## Table of volume per atom and minimum direct gap for crystals of space group P6_3/mmc

The following table summarises the volume per atom and minimum direct gap of 12 crystals of space group P6_3/mmc, each calculated with revPBE as implemented in SIESTA.

```
crystal  volume per atom (Å³)  minimum direct gap (eV)
K3P                     37.68                    0.355
K3Sb                    45.83                    0.493
Si                      20.87                    0.969
ScN                     13.79                    1.211
NaNbS2                  18.55                    1.341
AlBiO3                  13.62                    1.619
SrTiO3                  12.91                    1.757
Hf2SN2                  14.60                    2.007
CuScO2                  13.34                    2.488
LuAlO3                  11.86                    3.685
YAlO3                   12.23                    3.808
C                        5.84                    5.016
```

The minimum direct gap is largest for C (5.016 eV) and smallest for K3P (0.355 eV). Looking down the table, one sees that the volume per atom mostly runs opposite to the minimum direct gap: crystals with a larger minimum direct gap usually have a smaller volume per atom. A comparison of Hf2SN2 with AlBiO3 runs against this tendency: Hf2SN2 has a larger minimum direct gap (2.007 eV against 1.619 eV), and yet its volume per atom, 14.60 Å³, is larger than the 13.62 Å³ of AlBiO3. If the table is split into the 3 crystals that contain aluminium and the others, the mean minimum direct gap is 3.037 eV for the first group and 1.737 eV for the second.